This brief records the Fermi velocity, density and volume per atom calculated for 6 crystals that contain indium. All values came from r2SCAN calculations run in VASP 6.6.1.

```
crystal   structure  mean Fermi velocity (×10⁵ m/s)  density (g/cm³)  volume per atom (Å³)
In2Co        P4/mmm                           5.047            8.309                  19.2
YInAu2      Heusler                           8.769           11.808                  21.0
InSn3         Fm-3m                          11.013            7.173                  27.3
InNi2Au       F-43m                           5.620           12.113                  14.7
TiInAu2     Heusler                           4.370           12.808                  18.0
TiInFeCo      F-43m                           1.831            8.484                  13.6
```

Crystals with a larger volume per atom mostly had a higher Fermi velocity as well. An exception appeared between In2Co and InNi2Au. The volume per atom was 19.2 Å³ for In2Co and 14.7 Å³ for InNi2Au, but the Fermi velocity was 5.047 ×10⁵ m/s and 5.620 ×10⁵ m/s, so the Fermi velocity of In2Co was lower. The largest volume per atom in the table belonged to InSn3 (27.3 Å³), the smallest to TiInFeCo (13.6 Å³).